For 8 crystals that contain zirconium, minimum direct gaps as calculated with LDA using Quantum ESPRESSO. Before these calculations, all structures were relaxed with PBE. Mean atomic mass follows from the formula, not from the calculations.

| crystal | minimum direct gap (eV) | mean atomic mass (u) |
|---|---|---|
| ZrMoO5 (Pm) | 1.2 | 38.2 |
| Sr2ZrSnO6 (P4/mmm) | 2.6 | 48.1 |
| PbZrO3 (P4mm) | 2.6 | 69.3 |
| Ba2ZrO4 (I4/mmm) | 3.1 | 61.4 |
| SrZrO3 (I4/mcm) | 3.6 | 45.4 |
| Zr3HfO8 (P-4m2) | 3.8 | 48.3 |
| ZrO2 (Pca2_1) | 3.9 | 41.1 |
| ZrO2 (Pbcn) | 4.1 | 41.1 |

Minimum direct gap is largest for ZrO2 (Pbcn) (4.1 eV) and smallest for ZrMoO5 (1.2 eV). Between mean atomic mass and minimum direct gap there is no clear trend in these data. The mean atomic mass of Sr2ZrSnO6 (48.1 u) is close to that of Zr3HfO8 (48.3 u), while their minimum direct gap differs clearly, 2.6 eV against 3.8 eV.